# Maximum shift of a host atom and defect formation energy of hydrogen interstitials

Calculations with PET-OMAD-S in UPET give the maximum shift of a host atom and defect formation energy of the 18 hydrogen interstitials listed in the table below.

| crystal | crystal structure | defect | max. shift of a host atom (Å) | defect formation energy (eV) |
|---|---|---|---|---|
| SiC | P6_3mc | H interstitial, cell of 49 atoms | 0.151 | 1.687 |
| NiB | Cmcm | H interstitial, cell of 25 atoms | 0.053 | 1.253 |
| Ge | diamond | H interstitial, cell of 55 atoms | 0.444 | 1.107 |
| MgPb2Se2S | P-3m1 | H interstitial, cell of 25 atoms | 0.276 | 1.061 |
| PbSe | rock salt | H interstitial, cell of 33 atoms | 0.362 | 1.022 |
| Al2GaP3 | Imm2 | H interstitial, cell of 31 atoms | 0.579 | 0.902 |
| SiGe2Pb | Cm | H interstitial, cell of 33 atoms | 0.563 | 0.814 |
| Si3Ge4Sn | Amm2 | H interstitial, cell of 33 atoms | 0.495 | 0.799 |
| CdSe | rock salt | H interstitial, cell of 33 atoms | 0.239 | 0.799 |
| W | bcc | H interstitial, cell of 33 atoms | 0.067 | 0.795 |
| In3Sb2As | P-3m1 | H interstitial, cell of 25 atoms | 0.671 | 0.479 |
| AlMo3 | Pm-3n | H interstitial, cell of 33 atoms | 0.061 | 0.428 |
| LaCu2Ge2 | I4/mmm | H interstitial, cell of 26 atoms | 0.162 | 0.301 |
| Al4PN3 | P-43m | H interstitial, cell of 65 atoms | 1.024 | 0.266 |
| Al4CuRu | I422 | H interstitial, cell of 25 atoms | 0.083 | 0.254 |
| Li3Pb | Fm-3m | H interstitial, cell of 33 atoms | 0.106 | 0.234 |
| CaSi2 | R-3m | H interstitial, cell of 25 atoms | 0.183 | 0.212 |
| YTi2Ga4 | I4/mmm | H interstitial, cell of 29 atoms | 0.105 | −0.440 |

For the crystals at hand, the maximum shift of a host atom does not follow the defect formation energy in any recognisable way. The energies below are for neutral defects, with the pure elements serving as the source and sink of atoms.